### Log entry: mean nearest-neighbour distance and surface energy of films with (110) faces

Table of mean nearest-neighbour distance and surface energy for 13 films with (110) faces. The calculations were done in UPET 0.3.1 with PET-MAD-S 1.6.

```
crystal,crystal structure,film,mean nearest-neighbour distance (Å),surface energy (J/m²)
KI(110),CsCl type,12.3 Å,3.6585,0.16
LaBi(110),rock salt,7.1 Å,3.2633,1.00
CdAg(110),CsCl type,14.1 Å,2.8976,0.79
Hf2Au(110),I4/mmm,6.8 Å,2.8764,2.11
MgAg(110),CsCl type,11.6 Å,2.8224,0.98
W(110),bcc,11.2 Å,2.6867,3.52
CdSe(110),rock salt,8.0 Å,2.6562,0.54
LiPd2Ge(110),Heusler,8.5 Å,2.5354,0.90
AgSe(110),zinc blende,8.3 Å,2.5139,0.34
GaAs(110),zinc blende,22.4 Å,2.4463,0.66
TaGaO4(110),I4_1/amd,6.8 Å,1.8756,1.21
LiGe2N3(110),Cmc2_1,4.8 Å,1.8171,1.49
CaV2O6(110),C2/m,13.8 Å,1.7548,0.56
```

W(110) comes out with the highest surface energy, 3.52 J/m². The lowest surface energy belongs to KI(110), at 0.16 J/m². Knowing the surface energy here doesn't tell you much about the mean nearest-neighbour distance.